This table holds the calculated density of states near the Fermi level and Drude plasma energy of 11 crystals that contain calcium. The calculations were done in the unnamed code at the r2SCAN level. Unlike the other columns, the mean atomic mass is simply worked out from the formula.

| crystal | structure | DOS within 0.2 eV of the Fermi level (states/eV per atom) | Drude plasma energy (eV) | mean atomic mass (u) |
|---|---|---|---|---|
| CaSi2 | R-3m | 0.2 | 2.08 | 32.08 |
| CaSi2 | I4_1/amd | 0.2 | 4.07 | 32.08 |
| Ca3GaO | Pm-3m | 0.7 | 3.76 | 41.19 |
| CaCu2Si2 | I4/mmm | 0.3 | 5.90 | 44.67 |
| CaGa | Cmcm | 0.5 | 4.13 | 54.90 |
| CaCu5 | P6/mmm | 0.4 | 6.59 | 59.63 |
| CaCo2Ge2 | I4/mmm | 0.4 | 3.81 | 60.64 |
| CaZn3Ga | I4mm | 0.4 | 6.75 | 61.19 |
| CaGe2 | R-3m | 0.1 | 1.86 | 61.78 |
| CaCu2Ge2 | I4/mmm | 0.3 | 6.00 | 62.49 |
| CaIr2 | cubic Laves | 0.9 | 3.68 | 141.51 |

CaZn3Ga has the highest Drude plasma energy of all entries (6.75 eV), while CaGe2 has the lowest (1.86 eV). In this table, the density of states near the Fermi level and the Drude plasma energy show no clear relation. If you take only the 3 crystals that contain copper, the mean Drude plasma energy is 6.16 eV, compared with 3.77 eV for the rest.